**Table of density of states near the Fermi level and mean nearest-neighbour distance for films that contain silicon**

We calculated the density of states near the Fermi level and mean nearest-neighbour distance of 17 films that contain silicon with r2SCAN. The runs were done in VASP. The table shows the results.

<table>
<tr><th>crystal</th><th>crystal structure</th><th>film</th><th>DOS within 0.2 eV of the Fermi level (states/eV per atom)</th><th>mean nearest-neighbour distance (Å)</th></tr>
<tr><td>TiSiGe(010)</td><td>Fdd2</td><td>6.5 Å</td><td>0.940</td><td>2.5953</td></tr>
<tr><td>NiPtSi2(010)</td><td>Pmc2_1</td><td>11.6 Å</td><td>0.481</td><td>2.3133</td></tr>
<tr><td>IrSi2(111)</td><td>fluorite</td><td>16.4 Å</td><td>0.388</td><td>2.4342</td></tr>
<tr><td>NbSi2(0001)</td><td>P6_222</td><td>8.8 Å</td><td>0.737</td><td>2.5673</td></tr>
<tr><td>Ti2Ni2SiGe(010)</td><td>P2_1/m</td><td>7.3 Å</td><td>0.896</td><td>2.3620</td></tr>
<tr><td>TiTaSi2Ge2(110)</td><td>F222</td><td>8.5 Å</td><td>0.563</td><td>2.5339</td></tr>
<tr><td>HfCoNiSi2(100)</td><td>P4/nmm</td><td>5.5 Å</td><td>0.884</td><td>2.3045</td></tr>
<tr><td>Ti2NiIrSi2(100)</td><td>Pmn2_1</td><td>7.4 Å</td><td>0.722</td><td>2.3700</td></tr>
<tr><td>Ta2NbSi6(001)</td><td>C222</td><td>13.1 Å</td><td>0.614</td><td>2.5795</td></tr>
<tr><td>NiRuSi(10-10)</td><td>P-62m</td><td>17.3 Å</td><td>0.967</td><td>2.3977</td></tr>
<tr><td>BaSi2(10-11)</td><td>P6/mmm</td><td>8.7 Å</td><td>0.372</td><td>2.7208</td></tr>
<tr><td>PdPtSi(010)</td><td>Amm2</td><td>14.9 Å</td><td>0.248</td><td>2.4056</td></tr>
<tr><td>Ta2WMoSi8(010)</td><td>Cmm2</td><td>8.0 Å</td><td>0.426</td><td>2.5210</td></tr>
<tr><td>HfTiSi3Ge(100)</td><td>C2</td><td>8.6 Å</td><td>0.443</td><td>2.5239</td></tr>
<tr><td>Pd6Si2Ge(10-10)</td><td>P-62m</td><td>5.7 Å</td><td>0.289</td><td>2.3909</td></tr>
<tr><td>WSi2(110)</td><td>I4/mmm</td><td>11.3 Å</td><td>0.404</td><td>2.5340</td></tr>
<tr><td>CaSi2(11-20)</td><td>R-3m</td><td>9.5 Å</td><td>0.459</td><td>2.5663</td></tr>
</table>

The density of states near the Fermi level and the mean nearest-neighbour distance show no clear relation in this table. The mean nearest-neighbour distance ranges from 2.3045 Å for HfCoNiSi2(100) to 2.7208 Å for BaSi2(10-11).